The table below lists the defect formation energy and gap between filled and empty levels of 11 point defects in crystals that contain indium, all calculated with LDA in CP2K 2026.2.

| crystal | crystal structure | defect | defect formation energy (eV) | gap between filled and empty levels (eV) |
|---|---|---|---|---|
| AlGa2InO6 | Cm | Al-on-Ga antisite (4-fold site), cell of 30 atoms | -2.6 | 1.946 |
| MgIn2S4 | spinel | O interstitial, cell of 29 atoms | -0.8 | 1.166 |
| Al2GaInSb4 | I-42m | Ga-on-Al antisite, cell of 32 atoms | 0.1 | 0.580 |
| InSe | R3m | Se vacancy (site 2 of 2), cell of 27 atoms | 2.3 | 0.549 |
| Ga3InSe4 | P3m1 | Se interstitial, cell of 33 atoms | 0.6 | 0.344 |
| In2TeSe | Pmn2_1 | Se-on-Te antisite (site 1 of 2), cell of 32 atoms | -0.3 | 0.096 |
| In2Cu2SeS3 | C2 | Se-on-S antisite (site 2 of 2), cell of 32 atoms | 0.4 | 0.026 |
| Ga2InAsP2 | Cm | As vacancy, cell of 35 atoms | 3.2 | 0.000 |
| Al2In2As3P | R3m | Al vacancy (next to 1 As and 3 P), cell of 31 atoms | 3.5 | 0.000 |
| GaInAsP | R3m | Ga interstitial, +1.5% biaxial strain in the (0001) plane, cell of 29 atoms | 2.2 | 0.000 |
| Al2GaInS6 | R3 | Al vacancy (site 2 of 2), cell of 29 atoms | 5.9 | 0.000 |

Moving to entries with a larger gap between filled and empty levels, one usually finds that the defect formation energy is lower. An exception is the Se vacancy in InSe: its gap between filled and empty levels (0.549 eV) is larger than that of the Se-on-S antisite in In2Cu2SeS3 (0.026 eV), yet its defect formation energy, 2.3 eV, is higher than that of the Se-on-S antisite in In2Cu2SeS3 (0.4 eV). On average, crystals that contain phosphorus (3 of them) show a gap between filled and empty levels of 0.000 eV, and the others one of 0.588 eV.

Defect energies are for neutral defects, with atoms exchanged with the pure elements.